Calculated work function and net spin moment per atom of films that contain chromium

What follows is a table of work function and net spin moment per atom for 7 films that contain chromium, computed with CP2K at the PBE level. The crystal structures used here had already been relaxed with PBEsol before these calculations were run.

```json
[
  {"crystal": "CrSe(11-20)", "crystal structure": "NiAs type", "film": "3.7 Å", "work function (eV)": 4.008, "net moment per atom (μB)": 1.66},
  {"crystal": "NaCrSe2(11-20)", "crystal structure": "R-3m", "film": "5.6 Å", "work function (eV)": 4.029, "net moment per atom (μB)": 0.75},
  {"crystal": "Cr2AlAs(100)", "crystal structure": "P2_1", "film": "4.7 Å", "work function (eV)": 4.158, "net moment per atom (μB)": 0.00},
  {"crystal": "TiCrSb2(11-20)", "crystal structure": "P-3m1", "film": "8.1 Å", "work function (eV)": 4.281, "net moment per atom (μB)": 0.76},
  {"crystal": "CrPtSb2(10-10)", "crystal structure": "P-3m1", "film": "10.7 Å", "work function (eV)": 4.611, "net moment per atom (μB)": 0.82},
  {"crystal": "Cr3S4(001)", "crystal structure": "C2/m", "film": "10.4 Å", "work function (eV)": 4.834, "net moment per atom (μB)": 1.15},
  {"crystal": "CrO2(100)", "crystal structure": "–", "film": "9 Å, O at the surface", "work function (eV)": 6.108, "net moment per atom (μB)": 0.67}
]
```

In this table, the work function and the net spin moment per atom show no clear relation to each other. The work function is largest for CrO2(100), with 6.108 eV, and smallest for CrSe(11-20), with 4.008 eV. With work functions of 4.008 eV and 4.029 eV, CrSe(11-20) and NaCrSe2(11-20) are almost alike in this respect, yet their net spin moments per atom differ clearly, at 1.66 μB and 0.75 μB.